# Table of calculated gap between filled and empty levels and maximum atomic spin moment: point defects in crystals that contain oxygen

For 9 point defects in crystals that contain oxygen, the gap between filled and empty levels and maximum atomic spin moment were calculated with PBE, using CP2K. The results are given in the table below.

```json
[
  {"crystal": "CaRh2O4", "crystal structure": "spinel", "defect": "6.25% F", "gap between filled and empty levels (eV)": 0.1, "max. spin moment of an atom (μB)": 0.4},
  {"crystal": "SrZrO3", "crystal structure": "cubic perovskite", "defect": "4.17% N", "gap between filled and empty levels (eV)": 0.0, "max. spin moment of an atom (μB)": 0.6},
  {"crystal": "TeO2", "crystal structure": "P4_32_12", "defect": "P-doped, cell of 24 atoms", "gap between filled and empty levels (eV)": 0.1, "max. spin moment of an atom (μB)": 0.7},
  {"crystal": "AlBO3", "crystal structure": "R-3c", "defect": "Sn-doped, cell of 40 atoms", "gap between filled and empty levels (eV)": 0.6, "max. spin moment of an atom (μB)": 0.8},
  {"crystal": "TiSiO4", "crystal structure": "C2", "defect": "N-doped, cell of 36 atoms", "gap between filled and empty levels (eV)": 0.8, "max. spin moment of an atom (μB)": 0.8},
  {"crystal": "LaYTa2O8", "crystal structure": "P2", "defect": "N-doped, cell of 24 atoms", "gap between filled and empty levels (eV)": 0.6, "max. spin moment of an atom (μB)": 0.9},
  {"crystal": "SiO2", "crystal structure": "P4_12_12", "defect": "Si vacancy, cell of 23 atoms", "gap between filled and empty levels (eV)": 0.8, "max. spin moment of an atom (μB)": 0.9},
  {"crystal": "HfSiO4", "crystal structure": "I4_1/amd", "defect": "12.5% Nb", "gap between filled and empty levels (eV)": 1.1, "max. spin moment of an atom (μB)": 1.0},
  {"crystal": "ZrHf3O8", "crystal structure": "Pmm2", "defect": "V-doped, cell of 24 atoms", "gap between filled and empty levels (eV)": 0.2, "max. spin moment of an atom (μB)": 1.0}
]
```

In most cases, a larger maximum atomic spin moment goes together with a larger gap between filled and empty levels. Comparing V-doped ZrHf3O8 with N-doped TiSiO4 shows an exception. The maximum atomic spin moment of V-doped ZrHf3O8 is larger (1.0 μB against 0.8 μB), while its gap between filled and empty levels is smaller (0.2 eV against 0.8 eV).